**Computed values: formation energy, lattice parameter a and density of crystals of space group P2 that contain tin**

This table holds calculated formation energy, lattice parameter a and density for 6 crystals of space group P2 that contain tin. The method was LDA, run in SIESTA 5.4.2. The mean atomic mass comes from the formula alone. No calculation is needed for it. Some of these crystals exist only on paper. Calculations of this kind do not show which can be made.

| crystal | mean atomic mass (u) | formation energy (eV/atom) | a (Å) | density (g/cm³) |
|---|---|---|---|---|
| GeSn3Pb4 | 157.2 | 0.2041 | 6.56 | 7.3 |
| AgAuSn6Bi2 | 143.5 | −0.0115 | 6.59 | 9.3 |
| AuPdSn6Bi2 | 143.4 | −0.1403 | 6.53 | 9.6 |
| NiAuSn6Bi2 | 138.6 | −0.0598 | 6.46 | 9.5 |
| Si4GeSn3 | 67.6 | 0.1258 | 5.83 | 4.5 |
| Si10GeSn5 | 59.2 | 0.1172 | 5.75 | 4.1 |

In most pairs of crystals, the one with the larger lattice parameter a also has the higher mean atomic mass. AgAuSn6Bi2 and GeSn3Pb4 break the tendency. With 6.59 Å, the lattice parameter a of AgAuSn6Bi2 is larger than the 6.56 Å of GeSn3Pb4. Its mean atomic mass, 143.5 u, is lower than the 157.2 u of GeSn3Pb4.